### On the volume per atom, shear modulus and Debye temperature of crystals that contain germanium

For 15 crystals that contain germanium, volume per atom, shear modulus and Debye temperature were calculated with PBEsol in CP2K 2026.2 and are tabulated below.

```
crystal            structure  volume per atom (Å³)  shear modulus (GPa)  elastic Debye temperature (K)
Si2GeSnO8               Immm                  9.53               128.43                            758
SrGeO3      cubic perovskite                 11.44               121.41                            653
Sr2HfGeO6              Fm-3m                 12.40               109.51                            564
ZnGeN2                  R-3m                  9.76                88.08                            550
RuGe2                 I4/mcm                 15.77                78.57                            399
La2NbCrGe6             P-3m1                 19.78                68.09                            375
LaNbGe3             P6_3/mmc                 20.86                66.31                            365
Si4Ge3C                P-43m                 18.41                61.32                            498
Lu2AgGe2              P4/mbm                 20.09                55.16                            286
Ca6SiGeN2              Fm-3m                 21.85                41.55                            453
Ge7Te6Se                  R3                 26.70                28.75                            241
GeSn                    Pmma                 30.18                24.55                            230
Ge4SnTe2S3               R3m                 23.72                23.29                            242
InNi4Ge3               Im-3m                 13.49                23.02                            231
GeO2                P4_12_12                 14.58                20.23                            297
```

The Debye temperature spans from 230 K for GeSn to 758 K for Si2GeSnO8. Where the Debye temperature is higher, the shear modulus is usually higher too. One case against the tendency is Ca6SiGeN2 versus LaNbGe3: Debye temperature 453 K against 365 K, but shear modulus 41.55 GPa against 66.31 GPa, so the shear modulus of Ca6SiGeN2 is lower. Compared with Ge7Te6Se, GeO2 too has a higher Debye temperature (297 K to 241 K) and yet a lower shear modulus (20.23 GPa to 28.75 GPa). The 4 crystals that contain oxygen have a mean Debye temperature of 568 K, the others one of 352 K.